### Computed change in volume per atom, distance to the site's neighbours and maximum gap near the Fermi level for a set of point defects in crystals that contain antimony

For 10 point defects in crystals that contain antimony, the change in volume per atom, distance to the site's neighbours and maximum gap near the Fermi level were computed with PBE+D3(BJ) using VASP, and the results are collected in the following table.

| crystal | crystal structure | defect | change in volume (%) | mean distance to neighbours (Å) | max. gap near the Fermi level (eV) |
|---|---|---|---|---|---|
| BiSbTeSe2 | R3m | 25% As | -3.191 | 3.0262 | 0.3 |
| Bi3SbTe6 | R3m | P-doped, cell of 30 atoms | -2.173 | 2.7387 | 0.2 |
| ScSbTe2Se | R3m | 14.3% P | -1.803 | 2.5527 | 0.4 |
| Sb2Te3 | R-3m | 7.14% Mg | -1.145 | 2.9684 | 0.2 |
| Sb2TeSe2 | R-3m | 7.14% Mg | -1.085 | 2.8774 | 0.4 |
| Sb2Se3 | Pnma | 4.17% As | -0.457 | 2.7312 | 0.6 |
| Sb2S3 | Pnma | 4.17% P | -0.292 | 2.6073 | 0.8 |
| BiSb3Te4S2 | Cm | Pb-doped, cell of 30 atoms | 0.607 | 2.9499 | 0.3 |
| Sb2SeSI2 | Pmc2_1 | Bi-doped, cell of 24 atoms | 1.706 | 3.0092 | 0.5 |
| YBi2SbS6 | Cm | 8.33% Br | 2.852 | 3.0833 | 0.9 |

The changes in volume per atom roughly follow the maximum gaps near the Fermi level, with the larger changes in volume per atom found mostly among the crystals of larger maximum gap near the Fermi level. This does not hold for BiSbTeSe2 with 25% As compared with Sb2Te3 with 7.14% Mg. With a larger maximum gap near the Fermi level, 0.3 eV versus 0.2 eV, BiSbTeSe2 with 25% As nonetheless has a smaller change in volume per atom, -3.191 % versus -1.145 %. A mean maximum gap near the Fermi level of 0.3 eV is obtained for the 6 crystals that contain tellurium, compared with 0.7 eV for the others.